### Calculated maximum atomic spin moment and change in volume per atom for point defects in crystals that contain sulfur

The rows hold 9 point defects in crystals that contain sulfur. Their maximum atomic spin moment and change in volume per atom are calculated values, obtained with r2SCAN in the unnamed code.

```
crystal,crystal structure,defect,max. spin moment of an atom (μB),change in volume (%)
AlIn3S6,R3,"Pb-doped, cell of 40 atoms",0.13,3.31
ZnS,wurtzite,"Zr-doped, cell of 36 atoms",1.02,2.00
Zn2Cd2SeS3,R3m,"Sb-doped, cell of 32 atoms",0.29,1.45
Mg2ZnSe2S,Cmc2_1,"Sb-doped, cell of 48 atoms",0.29,1.17
KAuS,Cmcm,"P-doped, cell of 24 atoms",0.30,0.62
In4SeS5,C2,"Cd-doped, cell of 40 atoms",0.14,0.17
MnS,I-4m2,"Zn-doped, cell of 32 atoms",4.14,-0.38
Rb2MnS2,Ibam,"Cu-doped, cell of 30 atoms",4.21,-1.46
CuInS2,I-42d,"Ni-doped, cell of 40 atoms",1.35,-2.06
```

Crystals with a larger change in volume per atom tend to have a smaller maximum atomic spin moment. Zr-doped ZnS breaks the tendency. With 2.00 %, its change in volume per atom is larger than the 0.17 % of Cd-doped In4SeS5. Its maximum atomic spin moment of 1.02 μB is larger than the 0.14 μB of Cd-doped In4SeS5. The 3 crystals that contain zinc have a mean change in volume per atom of 1.54 %. The others average 0.03 %.